The table below covers 8 crystals that contain palladium. Its columns give the orbital moment of the most magnetic element and formation energy. None of these values was measured. They come from PBEsol calculations in GPAW 26.7.0. The mean atomic mass is listed for comparison. It is worked out from the formula alone.

```
crystal        structure  orbital moment of the most magnetic element (μB)  mean atomic mass (u)  formation energy (eV/atom)
Fe2CoNi4Pd        P4/mmm                                             0.071                 63.98                       -0.04
FeNi2Pd           P4/mmm                                             0.074                 69.91                       -0.05
Fe2PdPt             Pmmm                                             0.075                103.30                       -0.12
MnPd7               Cmmm                                             0.025                 99.98                       -0.09
Ti2MnAl2FePd2      P-4m2                                             0.019                 59.17                       -0.55
Mn2PdPt             Pmmm                                             0.019                102.84                       -0.26
CoPdPtRu            Pmmm                                             0.048                115.38                        0.16
MnPd5               Cmmm                                             0.021                 97.84                       -0.13
```

The mean orbital moment of the most magnetic element is 0.021 μB for the 4 crystals that contain manganese. It is 0.067 μB for all the others. Crystals with a higher formation energy tend to have a higher orbital moment of the most magnetic element as well. CoPdPtRu and Fe2PdPt break the pattern. CoPdPtRu has the higher formation energy, at 0.16 eV/atom against -0.12 eV/atom. Its orbital moment of the most magnetic element, 0.048 μB, is lower than the 0.075 μB of Fe2PdPt.